Calculations with PBE in GPAW were carried out for 13 crystals of space group P6_3/mmc that contain selenium, and the resulting mean nearest-neighbour distance and density are collected below.

```
crystal	mean nearest-neighbour distance (Å)	density (g/cm³)
TlSe	2.946	6.88
CuSe	2.396	5.72
CdSe	2.674	5.64
BaVSe3	2.719	5.52
NaNbSe2	2.713	5.50
GaInSe3	2.628	5.41
BaZrSe3	2.877	5.32
KNbSe2	2.791	5.20
AlInSe3	2.587	5.03
ScInSe3	2.683	4.82
Cs2Se	3.688	4.38
LiSe	2.609	3.62
NaLiSe2	2.668	3.35
```

The highest density in the table is found for TlSe (6.88 g/cm³), the lowest for NaLiSe2 (3.35 g/cm³). No clear relation between the density and the mean nearest-neighbour distance is found in this table.

It is known that PBE usually gives slightly too large volumes and, as a result, slightly too low densities.